**Band gap and effective electron mass of crystals with the zinc-blende structure**

The table lists the band gap and effective electron mass of 16 crystals with the zinc-blende structure, calculated with GLLB-SC in GPAW 26.7.0. Before these calculations, the structures were relaxed using r2SCAN.

```
crystal  band gap (eV)  electron mass (mₑ)
BP               1.832                0.32
BSb              1.117                0.34
InP              1.368                0.08
BAs              1.734                0.29
HfC              1.137                0.50
CuCl             2.537                0.30
ZrC              1.163                0.91
TiC              1.263                0.39
SnC              1.116                0.08
BeTe             3.177                0.36
AlAs             2.514                0.32
CuBr             2.144                0.21
GaP              2.543                0.32
BN               6.639                0.39
ZnTe             1.962                0.10
CdSe             1.383                0.09
```

Here effective electron mass and band gap vary without a clear connection. Averaged over the 4 crystals that contain carbon, the band gap is 1.170 eV, against 2.413 eV for the remainder.